# Calculated density and mean nearest-neighbour distance of crystals that contain magnesium

The table lists the density and mean nearest-neighbour distance of 9 crystals that contain magnesium, calculated with MACE-MPA-0 in MACE 0.3.16. Unlike the other columns, the mean atomic mass comes directly from the formula.

| crystal | structure | mean atomic mass (u) | density (g/cm³) | mean nearest-neighbour distance (Å) |
|---|---|---|---|---|
| Na2MgSe2 | P-4m2 | 45.6 | 2.620 | 2.79 |
| Mg3Ga | I4/mmm | 35.7 | 2.817 | 3.09 |
| MgBeO2 | Cm | 16.3 | 2.850 | 1.75 |
| Mg2SiO4 | P6_3mc | 20.1 | 3.032 | 1.72 |
| Mg2Zn2SeS3 | Pm | 44.3 | 3.252 | 2.42 |
| Mg2MoSiO7 | Cm | 25.9 | 3.453 | 1.78 |
| MgIn4HgS8 | F-43m | 67.2 | 4.757 | 2.57 |
| Mg2Pb | antifluorite | 85.3 | 5.141 | 2.99 |
| MgZnW2O8 | P2 | 48.8 | 7.008 | 1.92 |

Where the mean nearest-neighbour distance is larger, the mean atomic mass is mostly higher too. Mg3Ga and MgIn4HgS8 go against this: Mg3Ga has the larger mean nearest-neighbour distance (3.09 Å against 2.57 Å), yet its mean atomic mass is lower (35.7 u against 67.2 u). The largest mean nearest-neighbour distance belongs to Mg3Ga (3.09 Å) and the smallest to Mg2SiO4 (1.72 Å).